Shear modulus and mean nearest-neighbour distance for crystals that contain indium

This data set lists the shear modulus and mean nearest-neighbour distance of 10 crystals that contain indium. All values were calculated with PET-OMat-S+D3(BJ) in UPET.

| crystal | shear modulus (GPa) | mean nearest-neighbour distance (Å) |
|---|---|---|
| In2AgAsTe2 (I-4m2) | 15.7 | 2.7067 |
| GaInTeSe (Cm) | 12.7 | 2.5991 |
| In2AsP (R3m) | 27.9 | 2.5769 |
| AlGaIn4Se3S3 (Cm) | 15.5 | 2.5412 |
| GaIn3S4 (Pm) | 18.0 | 2.4576 |
| GaInS2 (P3m1) | 19.8 | 2.4446 |
| AlGa2In2AsP4 (Cm) | 38.6 | 2.4090 |
| In5As3N2 (C2) | 31.7 | 2.3269 |
| GaIn2N3 (I-4m2) | 64.4 | 2.0734 |
| MgInSiN3 (Cc) | 85.7 | 1.8579 |

MgInSiN3 has the highest shear modulus of all entries, at 85.7 GPa. At the other end is GaInTeSe, with 12.7 GPa. As a rule, though not without exception, a higher shear modulus is accompanied by a smaller mean nearest-neighbour distance in this set.

One counter-example is In2AsP, whose shear modulus of 27.9 GPa is higher than the 18.0 GPa of GaIn3S4. Even so, its mean nearest-neighbour distance is larger, at 2.5769 Å compared with 2.4576 Å. Of the crystals in the table, 3 contain nitrogen. Their mean shear modulus is 60.6 GPa, whereas the others average 21.2 GPa.